# Crystals that contain gallium: calculated band gaps

The band gaps shown here for 10 crystals that contain gallium were obtained by calculation, with optB88-vdW as the method and SIESTA as the program. For the structures themselves we relied on a previous relaxation with PBE+D3(BJ). The column for mean atomic mass is determined by the formula alone, not by the calculations.

| crystal | band gap (eV) | mean atomic mass (u) |
|---|---|---|
| GaB3PN3 (P3m1) | 0.5 | 21.9 |
| AlGaBN3 (P6_3mc) | 1.7 | 24.9 |
| GaB3AsN3 (Pmm2) | 0.8 | 27.4 |
| GaS (P6_3/mmc) | 1.6 | 50.9 |
| Ga3InS4 (P3m1) | 1.2 | 56.5 |
| Al2GaIn3Se3S3 (Cm) | 1.1 | 66.8 |
| GaInSeS (P-6m2) | 0.5 | 73.9 |
| GaAuSeS (R3m) | 0.0 | 94.4 |
| Ga3InTe4 (P3m1) | 0.2 | 104.3 |
| Ga2Tl2TeSe3 (R3m) | 0.0 | 114.1 |

Among the crystals, 4 contain selenium. Their mean band gap is 0.4 eV, whereas that of the others is 1.0 eV. If we compare the band gap with the mean atomic mass, the one generally rises as the other falls, though not in every case. The tendency does not always hold. For Ga3InS4 the band gap is 1.2 eV, for GaB3PN3 it is 0.5 eV. The mean atomic mass of Ga3InS4 is 56.5 u, which is higher than the 21.9 u of GaB3PN3.